Here we look at 8 crystals of space group I4/mmm. Their Fermi velocity and density of states near the Fermi level were calculated with r2SCAN in GPAW and are given in the table. The geometries were not relaxed in this step, but earlier with PBE.

| crystal | mean Fermi velocity (×10⁵ m/s) | DOS within 0.2 eV of the Fermi level (states/eV per atom) |
|---|---|---|
| Zn3Ge | 13.390 | 0.31 |
| Si2Sn | 12.259 | 0.45 |
| LiTlPd2 | 10.110 | 0.24 |
| SrN2 | 5.017 | 0.52 |
| MoGe2 | 4.027 | 0.18 |
| TaAl2Pt | 3.728 | 0.55 |
| Zr2Zn | 3.387 | 0.92 |
| Ti2Zn | 3.018 | 0.87 |

The highest density of states near the Fermi level belongs to Zr2Zn (0.92 states/eV per atom). The lowest density of states near the Fermi level belongs to MoGe2 (0.18 states/eV per atom). The Fermi velocity and the density of states near the Fermi level mostly move in opposite directions here. Si2Sn and MoGe2 go against this. Although Si2Sn has the higher Fermi velocity of the two, 12.259 ×10⁵ m/s against 4.027 ×10⁵ m/s, its density of states near the Fermi level is higher, 0.45 states/eV per atom against 0.18 states/eV per atom. Among the crystals that contain zinc, 3 in all, the mean density of states near the Fermi level is 0.70 states/eV per atom, while the remaining crystals average 0.39 states/eV per atom.